The values in the table are computed ones: the ionisation energy, band gap and electron affinity of 8 sheets that contain tellurium, from PBE runs in GPAW 26.7.0. We did not relax the structures with the same method. They had been relaxed with PBEsol before these calculations.

| crystal | ionisation energy (eV) | band gap (eV) | electron affinity (eV) |
|---|---|---|---|
| GaIn2Te3 | 5.37 | 1.634 | 3.7 |
| As2Te2Se | 4.68 | 0.852 | 3.8 |
| GaIn5Te4Se2 | 5.48 | 1.581 | 3.9 |
| Sb2Te2Se | 4.74 | 0.723 | 4.0 |
| Bi6Te6SeS2 | 5.38 | 0.912 | 4.5 |
| Sc2Te2Se | 5.08 | 0.149 | 4.9 |
| Hf3TeSe2S3 | 5.50 | 0.508 | 5.0 |
| Zr4TeSe3S4 | 5.39 | 0.308 | 5.1 |

The band gap and the electron affinity broadly run against each other here. Where the band gap is larger, the electron affinity is mostly smaller. An example that breaks the trend is GaIn5Te4Se2, which has a larger band gap than As2Te2Se (1.581 eV and 0.852 eV) but an electron affinity that is larger (3.9 eV and 3.8 eV). The band gap spans the range from 0.149 eV for Sc2Te2Se to 1.634 eV for GaIn2Te3.